Films that contain cadmium: band gap, ionisation energy and electron affinity

We compute the band gap, ionisation energy and electron affinity of 15 films that contain cadmium with SCAN, using VASP, and collect the results in the table. A relaxation with r2SCAN precedes these calculations and fixes the structures.

| crystal | crystal structure | film | band gap (eV) | ionisation energy (eV) | electron affinity (eV) |
|---|---|---|---|---|---|
| MgCdTe2(11-20) | R3m | 11.4 Å | 2.11 | 5.750 | 3.6 |
| ZnCdO2(11-20) | R3m | 6.9 Å | 1.12 | 5.864 | 4.7 |
| V2CdO6(010) | C2/m | 3.6 Å | 2.87 | 7.634 | 4.8 |
| Cd2HgS3(11-20) | P3m1 | 4.1 Å | 2.03 | 6.054 | 4.0 |
| CdPb4Te4S(11-20) | R3m | 6.6 Å | 0.41 | 4.727 | 4.3 |
| CaCd2C3N6(010) | C2/m | 16.0 Å | 2.81 | 5.430 | 2.6 |
| CdHgS2(11-20) | R3m | 4.1 Å | 1.86 | 5.989 | 4.1 |
| CdS(110) | zinc blende | 8.2 Å | 2.04 | 6.286 | 4.2 |
| CdGeAs2(110) | I-42d | 8.6 Å | 0.74 | 5.179 | 4.4 |
| Cd2TeSe(11-20) | P3m1 | 8.9 Å | 1.81 | 5.815 | 4.0 |
| CdSnAs2(110) | I-42d | 8.6 Å | 0.78 | 5.125 | 4.3 |
| Cd2HgTe2S(010) | Imm2 | 4.5 Å | 1.59 | 5.367 | 3.8 |
| CdTe(11-20) | wurtzite | 9.2 Å | 1.90 | 5.632 | 3.7 |
| MgCd2S3(010) | Imm2 | 18.4 Å | 2.33 | 6.562 | 4.2 |
| Cd2HgTeS2(11-20) | P3m1 | 8.6 Å | 1.41 | 5.780 | 4.4 |

Where the band gap is larger, the ionisation energy is usually higher too. An exception is CaCd2C3N6(010), whose band gap of 2.81 eV is larger than that of CdHgS2(11-20) (1.86 eV), while its ionisation energy, 5.430 eV, is lower than that of CdHgS2(11-20), 5.989 eV.

Another exception involves CdTe(11-20) and ZnCdO2(11-20). Although the band gap of CdTe(11-20) is larger (1.90 eV against 1.12 eV), the ionisation energy of CdTe(11-20) is lower than that of ZnCdO2(11-20) (5.632 eV against 5.864 eV). The band gap ranges from 0.41 eV for CdPb4Te4S(11-20) to 2.87 eV for V2CdO6(010).